# Minimum optical phonon frequency and shear modulus of crystals of space group P2/m

Calculated values of the minimum optical phonon frequency and shear modulus follow for 12 crystals of space group P2/m. The method is EAM, and the program is LAMMPS 22 Jul 2025. Mean atomic masses are obtained from the formulas, independently of any calculation.

```
crystal    min. optical phonon at Γ (cm⁻¹)  mean atomic mass (u)  shear modulus (GPa)
Fe3CoNi8                                81                 58.00                68.24
FeCoNiPt                                73                 92.14                49.27
Fe7Co5Ni2                               81                 57.35                60.33
Fe3CoPd8                                65                 89.82                59.19
Ni2AgAu                                 46                105.56                37.13
AgMo5                                   85                 97.94                99.10
Fe3CoPt8                                56                148.93                73.52
CoCu2Ag                                 51                 73.47                31.23
FeNi2Pt3                                51                126.41                54.70
Co2CuAg                                 71                 72.32                42.73
TaW6Mo                                  78                172.49               139.54
Ni3Cu5                                  80                 61.73                61.09
```

A higher minimum optical phonon frequency generally goes with a higher shear modulus. An exception: FeCoNiPt, with a higher minimum optical phonon frequency than Fe3CoPt8 (73 cm⁻¹ against 56 cm⁻¹), has a shear modulus of 49.27 GPa, which is lower than the 73.52 GPa of Fe3CoPt8.